We calculated the density of states near the Fermi level and work function of 12 films with (100) faces that contain tungsten with PBE, using Quantum ESPRESSO. The results are collected in the table. Before these calculations, all structures had already been relaxed with PBEsol.

| crystal | crystal structure | film | DOS within 0.2 eV of the Fermi level (states/eV per atom) | work function (eV) |
|---|---|---|---|---|
| NbW(100) | Cmmm | 9.6 Å | 1.24 | 3.9 |
| Ta7Ru2W5(100) | – | 11 Å, Ru at the surface | 0.86 | 4.0 |
| Ta3W5Mo2(100) | – | 8 Å, Mo at the surface | 1.21 | 4.0 |
| WMo(100) | Cmmm | 11.0 Å | 0.89 | 4.0 |
| TaW(100) | – | 11 Å, W at the surface | 0.95 | 4.1 |
| W2Mo3(100) | C2/m | 10.5 Å | 0.83 | 4.1 |
| NbWSi4(100) | Cmmm | 9.1 Å | 0.56 | 4.2 |
| TaWSi4(100) | Cmmm | 9.1 Å | 0.52 | 4.2 |
| TiW4(100) | C2/m | 12.8 Å | 0.68 | 4.4 |
| WMoSi4(100) | – | 8 Å, Si at the surface | 0.55 | 4.5 |
| WP2(100) | Cmc2_1 | 9.5 Å | 0.59 | 4.8 |
| PdPtW(100) | Imm2 | 6.9 Å | 0.76 | 4.8 |

The highest density of states near the Fermi level in the table was found for NbW(100), at 1.24 states/eV per atom. The lowest density of states near the Fermi level was that of TaWSi4(100), at 0.52 states/eV per atom. As a tendency, a larger work function went with a lower density of states near the Fermi level in this table. The trend did not hold for PdPtW(100) and TaWSi4(100): PdPtW(100) had the larger work function (4.8 eV, against 4.2 eV for TaWSi4(100)), but its density of states near the Fermi level, 0.76 states/eV per atom, was higher than that of TaWSi4(100), 0.52 states/eV per atom. The trend also failed for TaW(100) and Ta7Ru2W5(100). Although TaW(100) had a larger work function than Ta7Ru2W5(100) (4.1 eV vs. 4.0 eV), the density of states near the Fermi level of TaW(100) (0.95 states/eV per atom) was higher than that of Ta7Ru2W5(100) (0.86 states/eV per atom). The 3 crystals that contain silicon had a mean density of states near the Fermi level of 0.54 states/eV per atom, the others one of 0.89 states/eV per atom.